Results for crystals that contain oxygen: effective hole mass, density and band gap

The table below lists the effective hole mass, density and band gap of 12 crystals that contain oxygen. All values were calculated with PBEsol in VASP.

| crystal | hole mass (mₑ) | density (g/cm³) | band gap (eV) |
|---|---|---|---|
| SrCaMg2O8 (P-1) | 1.4 | 3.673 | 2.9 |
| ScAu2BiO4 (P-3m1) | 1.3 | 9.451 | 1.1 |
| LaAlAu2O4 (C2/m) | 0.5 | 8.797 | 1.2 |
| SiGe2SnO8 (Cmm2) | 1.3 | 6.004 | 1.7 |
| CsNbO3 (Amm2) | 2.3 | 5.346 | 3.6 |
| HfPbO3 (P4mm) | 0.5 | 10.280 | 2.2 |
| LiBiO2 (R-3m) | 1.1 | 7.761 | 1.1 |
| LuYAl2O6 (P3m1) | 1.2 | 5.922 | 2.9 |
| HfSnPb2O6 (R3m) | 0.9 | 9.648 | 3.0 |
| ZrTiGe2O8 (I-4m2) | 2.4 | 5.131 | 2.9 |
| HfTiSn2O6 (Amm2) | 0.5 | 6.991 | 1.9 |
| MgZnSnO3 (P3m1) | 2.9 | 5.013 | 0.7 |

Taken as a group, the 3 crystals that contain hafnium reach a mean effective hole mass of 0.6 mₑ. The mean for the rest of the table is 1.6 mₑ. The table shows a tendency for the density to decrease as the effective hole mass increases, such that crystals with a larger effective hole mass mostly have a lower density. One deviation concerns ScAu2BiO4 and HfTiSn2O6. The effective hole mass is larger for ScAu2BiO4, at 1.3 mₑ against 0.5 mₑ, but the density of ScAu2BiO4, 9.451 g/cm³, is higher than that of HfTiSn2O6, 6.991 g/cm³.